## Crystals that contain gallium: mean nearest-neighbour distance and formation energy

What follows are calculated mean nearest-neighbour distance and formation energy for 10 crystals that contain gallium. I did the calculations in UPET 0.3.1 at the PET-OMat-S+D3(BJ) level.

```
crystal            mean nearest-neighbour distance (Å)  formation energy (eV/atom)
Ga8Te4Se3S (P3m1)                                2.508                       -0.42
AlGaIn2P4 (P-42m)                                2.416                       -0.32
YSc2Ga3N6 (Cm)                                   2.123                       -1.03
Al2Ga3Sb5 (R3m)                                  2.657                       -0.07
AlGa4InP6 (R3)                                   2.372                       -0.38
Ga4TeSe3 (Cm)                                    2.488                       -0.48
AlGaIn4Sb6 (Cm)                                  2.732                       -0.03
GaIn2P3 (I-4m2)                                  2.464                       -0.24
YScGaN3 (Imm2)                                   2.199                       -1.31
AlGa2N3 (R3)                                     1.915                       -0.93
```

As far as I can see, mean nearest-neighbour distance and formation energy tend to rise together here. Ga8Te4Se3S and AlGaIn2P4 don't fit the trend. Although Ga8Te4Se3S has the larger mean nearest-neighbour distance (2.508 Å versus 2.416 Å), its formation energy is lower: -0.42 eV/atom against -0.32 eV/atom. The 3 crystals that contain nitrogen have a mean formation energy of -1.09 eV/atom. For the others it is -0.28 eV/atom.